Recorded below are the minimum direct gap and ionisation energy of 6 films with (100) faces. Every value was calculated with r2SCAN+rVV10 using VASP. The structures used here come from an earlier relaxation carried out with PBE.

```
crystal         crystal structure                    film  minimum direct gap (eV)  ionisation energy (eV)
HfO2(100)                       –  10 Å, O at the surface                      4.7                   8.086
TiO2(100)                P4_2/mnm                  11.6 Å                      2.4                   8.031
In3SbP2(100)                 Imm2                   8.7 Å                      1.3                   5.232
Cs2Se3(100)                Cmc2_1                  16.2 Å                      1.1                   4.588
Sr2MgB2O6(100)               C2/m                   4.0 Å                      3.1                   4.290
YScN2(100)                      –   8 Å, Y at the surface                      0.2                   2.883
```

No crystal in the table exceeds HfO2(100) in minimum direct gap (4.7 eV), and none falls below YScN2(100) (0.2 eV). The ionisation energy and the minimum direct gap broadly go together: crystals whose ionisation energy is higher mostly have a larger minimum direct gap. In3SbP2(100) and Sr2MgB2O6(100) do not fit the pattern. With 5.232 eV, In3SbP2(100) has a higher ionisation energy than Sr2MgB2O6(100) with 4.290 eV, yet the minimum direct gap of In3SbP2(100) (1.3 eV) is smaller than that of Sr2MgB2O6(100) (3.1 eV). For the 3 crystals that contain oxygen, the mean minimum direct gap comes to 3.4 eV. The remaining crystals average 0.9 eV.